### Scandium vacancies: maximum atomic spin moment and maximum gap near the Fermi level

Below are maximum atomic spin moment and maximum gap near the Fermi level for 14 scandium vacancies. These are calculated values, obtained with PBE in SIESTA 5.4.2. Structures were taken from an earlier relaxation with PBEsol.

```
crystal     crystal structure                                      defect  max. spin moment of an atom (μB)  max. gap near the Fermi level (eV)
Sc4In3N7                 R-3m  Sc vacancy (site 1 of 2), cell of 41 atoms                              0.25                               0.922
Sc2O3                    Ia-3  Sc vacancy (site 1 of 2), cell of 39 atoms                              0.47                               3.851
ScGaO3                    R3c                Sc vacancy, cell of 39 atoms                              0.52                               3.442
NaScO2                   R-3m                Sc vacancy, cell of 27 atoms                              0.36                               4.256
Sc3GaN4                 P-43m                Sc vacancy, cell of 31 atoms                              0.55                               1.288
Sc3Zn2InO8                 Cm  Sc vacancy (site 1 of 3), cell of 27 atoms                              0.25                               2.484
Sc2AlGaO6                  R3  Sc vacancy (site 1 of 2), cell of 39 atoms                              0.42                               4.263
ScAlTeC                   R3m                Sc vacancy, cell of 27 atoms                              0.50                               0.371
Sc2Si2O7                 C2/m                Sc vacancy, cell of 32 atoms                              0.47                               4.355
ScZnInO4                  R3m                Sc vacancy, cell of 27 atoms                              0.59                               1.727
ScAl2InN4                P2/m                Sc vacancy, cell of 31 atoms                              0.13                               1.967
Sc2GaInO6                  R3  Sc vacancy (site 2 of 2), cell of 39 atoms                              0.54                               2.804
ScGaIn2O6                  R3                Sc vacancy, cell of 39 atoms                              0.45                               2.169
YScO3                    C2/m                Sc vacancy, cell of 29 atoms                              0.50                               2.723
```

The Sc vacancy in Sc2Si2O7 and the Sc vacancy in ScAlTeC mark the two ends of the maximum gap near the Fermi level range. The value is 4.355 eV for the Sc vacancy in Sc2Si2O7 and 0.371 eV for the Sc vacancy in ScAlTeC. No clear link between the maximum atomic spin moment and the maximum gap near the Fermi level is seen here.